For 6 crystals of space group R3m that contain oxygen, the minimum direct gaps given in the table were obtained from WC calculations performed with Quantum ESPRESSO 7.5. The crystal structures were relaxed beforehand, with r2SCAN. Do not count the mean atomic mass among the results. You can work it out from the formula.

```
crystal    mean atomic mass (u)  minimum direct gap (eV)
SrZrO2                       53                    0.663
ZrHfPb2O6                    78                    2.969
KNO3                         20                    3.047
RbBrO3                       43                    3.951
NaCNO                        16                    4.705
RbClO3                       34                    5.194
```

In this set, RbClO3 has the largest minimum direct gap: 5.194 eV. SrZrO2 lies at the other end, with 0.663 eV. Now compare mean atomic mass and minimum direct gap. Crystals with a higher mean atomic mass mostly have a smaller minimum direct gap. This is a tendency, not a strict rule. Not every pair follows the trend. For ZrHfPb2O6 the mean atomic mass is 78 u and the minimum direct gap is 2.969 eV. For SrZrO2 they are 53 u and 0.663 eV. So ZrHfPb2O6 has the higher mean atomic mass, but its minimum direct gap is larger.